### Crystals with the zinc-blende structure: volume per atom and density

This file covers 18 crystals with the zinc-blende structure. Their volume per atom and density are results of calculations with PBE in VASP 6.6.1, not measured values. Unlike the other columns, the mean atomic mass is obtained from the formula alone.

```
crystal  volume per atom (Å³)  mean atomic mass (u)  density (g/cm³)
InSb                    36.55                 118.3              5.4
AlP                     20.86                  29.0              2.3
LiTi                    20.63                  27.4              2.2
AgS                     23.15                  70.0              5.0
CaF                     22.16                  29.5              2.2
NiSi                    17.08                  43.4              4.2
BaS                     44.20                  84.7              3.2
SbP                     31.73                  76.4              4.0
TaSi                    24.03                 104.5              7.2
HfF                     16.37                  98.7             10.0
MoF                     14.62                  57.5              6.5
BSe                     15.20                  44.9              4.9
BiTe                    47.33                 168.3              5.9
CsRe                    33.93                 159.6              7.8
LaSb                    48.11                 130.3              4.5
SbAs                    35.33                  98.3              4.6
RhN                     12.16                  58.5              8.0
BiN                     21.39                 111.5              8.7
```

A higher mean atomic mass goes, for most of the crystals, with a larger volume per atom. HfF and CaF run against the tendency: with a mean atomic mass of 98.7 u against 29.5 u, HfF has the higher mean atomic mass, whereas its volume per atom, 16.37 Å³ against 22.16 Å³, is smaller. Although their mean atomic mass is almost equal, 98.7 u for HfF and 98.3 u for SbAs, the volume per atom differs markedly: 16.37 Å³ against 35.33 Å³.